### Crystals of space group P-43m: volume per atom and band gap

The table lists 10 crystals of space group P-43m with their volume per atom and band gap. All values were calculated with TPSS in VASP.

| crystal | volume per atom (Å³) | band gap (eV) |
|---|---|---|
| AlB3N4 | 7.06 | 3.616 |
| AlB3P4 | 13.93 | 1.048 |
| SiSn3C4 | 14.67 | 1.515 |
| AlB3As4 | 16.23 | 0.886 |
| Si7C | 17.36 | 0.000 |
| AlB3Sb4 | 21.14 | 0.000 |
| Zn3CdS4 | 21.38 | 1.891 |
| Al4Sb3N | 23.25 | 0.000 |
| In4Sb3N | 29.70 | 0.000 |
| In4SbAs3 | 30.90 | 0.000 |

The volume per atom is almost equal for AlB3Sb4 (21.14 Å³) and Zn3CdS4 (21.38 Å³). The band gap is not: 0.000 eV for AlB3Sb4, 1.891 eV for Zn3CdS4. Crystals with a larger volume per atom mostly have a smaller band gap. There are exceptions.

Compare Zn3CdS4 and AlB3As4: volume per atom 21.38 Å³ and 16.23 Å³, band gap 1.891 eV and 0.886 eV. Here the crystal with the larger volume per atom has the larger band gap, against the trend. Group the crystals that contain antimony. There are 4 of them, with a mean band gap of 0.000 eV. The others average 1.493 eV.